In this section we turn to 17 crystals that contain selenium, whose effective hole mass and mean nearest-neighbour distance were calculated with HSE06+D3 using VASP and are set out in the table below.

| crystal | structure | hole mass (mₑ) | mean nearest-neighbour distance (Å) |
|---|---|---|---|
| InSbSe | Pm | 0.9 | 2.70 |
| H6SeC8 | P2_1 | 3.4 | 1.21 |
| SeCO | R3m | 2.8 | 1.34 |
| H4SeCN2 | Pmc2_1 | 1.1 | 1.16 |
| H4SeCN2 | P-42_1m | 2.2 | 1.16 |
| MoSe2 | R3m | 0.9 | 2.51 |
| Bi2TeSe2 | R-3m | 0.5 | 2.93 |
| In4Sb4SeS3 | Cm | 0.9 | 2.63 |
| PH2SeC8F3 | P-1 | 2.4 | 1.35 |
| H4SeC7 | Pbca | 1.7 | 1.23 |
| In2Sb2SeS | Pm | 0.8 | 2.64 |
| SiSe2 | CdI2 type | 0.3 | 2.44 |
| In2TeSe | P-3m1 | 0.2 | 2.74 |
| GaSe | P-6m2 | 0.4 | 2.45 |
| HfSe2 | CdI2 type | 0.3 | 2.66 |
| InBiSe3 | R3m | 0.6 | 2.78 |
| H2SeC4N | P2_1/c | 3.1 | 1.28 |

Comparing the effective hole mass with the mean nearest-neighbour distance, one finds that a larger effective hole mass goes with a smaller mean nearest-neighbour distance in most of the table. Compare InSbSe and SiSe2. Although the effective hole mass of InSbSe is larger (0.9 mₑ against 0.3 mₑ), its mean nearest-neighbour distance (2.70 Å) is larger than the 2.44 Å of SiSe2. Among the 7 crystals that contain carbon, the effective hole mass is 2.4 mₑ on average, while the remaining crystals give a mean of 0.6 mₑ.